We calculated the mean nearest-neighbour distance and density of states near the Fermi level of 11 films that contain arsenic with r2SCAN. The calculations were run in VASP 6.6.1. The results are in the table.

```json
[
  {"crystal": "YCuAs2(100)", "crystal structure": "P4/nmm", "film": "5.8 Å", "mean nearest-neighbour distance (Å)": 2.61, "DOS within 0.2 eV of the Fermi level (states/eV per atom)": 0.477},
  {"crystal": "Pd2As(10-10)", "crystal structure": "P-62m", "film": "17.3 Å", "mean nearest-neighbour distance (Å)": 2.50, "DOS within 0.2 eV of the Fermi level (states/eV per atom)": 0.445},
  {"crystal": "CaAs(10-10)", "crystal structure": "P-62m", "film": "11.3 Å", "mean nearest-neighbour distance (Å)": 2.80, "DOS within 0.2 eV of the Fermi level (states/eV per atom)": 0.235},
  {"crystal": "NiAs2(001)", "crystal structure": "Pnnm", "film": "5.4 Å", "mean nearest-neighbour distance (Å)": 2.27, "DOS within 0.2 eV of the Fermi level (states/eV per atom)": 0.528},
  {"crystal": "SrPd2As2(100)", "crystal structure": "I4/mmm", "film": "4.4 Å", "mean nearest-neighbour distance (Å)": 2.57, "DOS within 0.2 eV of the Fermi level (states/eV per atom)": 0.412},
  {"crystal": "LiCoAs(001)", "crystal structure": "P4/nmm", "film": "6.1 Å", "mean nearest-neighbour distance (Å)": 2.44, "DOS within 0.2 eV of the Fermi level (states/eV per atom)": 0.809},
  {"crystal": "Ni2BiAs(11-20)", "crystal structure": "P-6m2", "film": "3.8 Å", "mean nearest-neighbour distance (Å)": 2.36, "DOS within 0.2 eV of the Fermi level (states/eV per atom)": 0.561},
  {"crystal": "LiRh2As(110)", "crystal structure": "Heusler", "film": "6.2 Å", "mean nearest-neighbour distance (Å)": 2.49, "DOS within 0.2 eV of the Fermi level (states/eV per atom)": 0.397},
  {"crystal": "V2AsC(11-20)", "crystal structure": "P6_3/mmc", "film": "7.7 Å", "mean nearest-neighbour distance (Å)": 2.12, "DOS within 0.2 eV of the Fermi level (states/eV per atom)": 0.806},
  {"crystal": "CdSn2As2(11-20)", "crystal structure": "R-3m", "film": "8.1 Å", "mean nearest-neighbour distance (Å)": 2.69, "DOS within 0.2 eV of the Fermi level (states/eV per atom)": 0.227},
  {"crystal": "In2AsP(11-20)", "crystal structure": "R-3m", "film": "7.8 Å", "mean nearest-neighbour distance (Å)": 2.63, "DOS within 0.2 eV of the Fermi level (states/eV per atom)": 0.357}
]
```

In most cases, a higher density of states near the Fermi level goes with a smaller mean nearest-neighbour distance. There may be exceptions. YCuAs2(100) does not fit the trend when compared with LiRh2As(110). It has the higher density of states near the Fermi level of the two (0.477 states/eV per atom and 0.397 states/eV per atom). However, its mean nearest-neighbour distance is larger (2.61 Å and 2.49 Å). The density of states near the Fermi level is highest for LiCoAs(001), at 0.809 states/eV per atom. It is lowest for CdSn2As2(11-20), at 0.227 states/eV per atom.